Crystals of three elements: maximum zone-centre phonon frequency without LO shift and transverse speed of sound

For 14 crystals of three elements, the maximum zone-centre phonon frequency without LO shift and transverse speed of sound were calculated with SevenNet-l3i5, using SevenNet. The values are given in the table below.

| crystal | max. phonon at Γ, no LO shift (cm⁻¹) | transverse speed of sound (km/s) |
|---|---|---|
| Mg2Hg3Se5 (Imm2) | 261.60 | 1.529 |
| Ti2MnRu (P4/mmm) | 283.64 | 2.067 |
| MgZnSe2 (Cmmm) | 285.63 | 1.748 |
| In3As2P (Imm2) | 306.57 | 2.207 |
| Al5AsP4 (R3m) | 426.53 | 3.886 |
| TiAl6Co6 (P6/mmm) | 432.20 | 3.545 |
| ZnCd4O5 (R-3m) | 433.22 | 2.224 |
| LuYO3 (P3m1) | 502.01 | 2.133 |
| ZrNbO4 (R-3m) | 533.31 | 3.325 |
| Mg4Zn3O7 (Cm) | 542.33 | 4.041 |
| VWC (P3m1) | 574.52 | 2.798 |
| ScAl3O6 (R-3) | 699.50 | 5.387 |
| Ti3VO8 (C2/m) | 753.03 | 4.642 |
| YTaO4 (Cmmm) | 777.94 | 3.269 |

Of the crystals listed, YTaO4 has the highest maximum zone-centre phonon frequency without LO shift, at 777.94 cm⁻¹, and Mg2Hg3Se5 the lowest, at 261.60 cm⁻¹. As a rule, the crystals with the higher maximum zone-centre phonon frequency without LO shift are also those with the higher transverse speed of sound. This does not hold for VWC and Al5AsP4. The maximum zone-centre phonon frequency without LO shift of VWC is higher (574.52 cm⁻¹ against 426.53 cm⁻¹), but its transverse speed of sound is lower (2.798 km/s against 3.886 km/s). For the 7 crystals that contain oxygen, the mean maximum zone-centre phonon frequency without LO shift is 605.91 cm⁻¹. For the remaining crystals it is 367.24 cm⁻¹.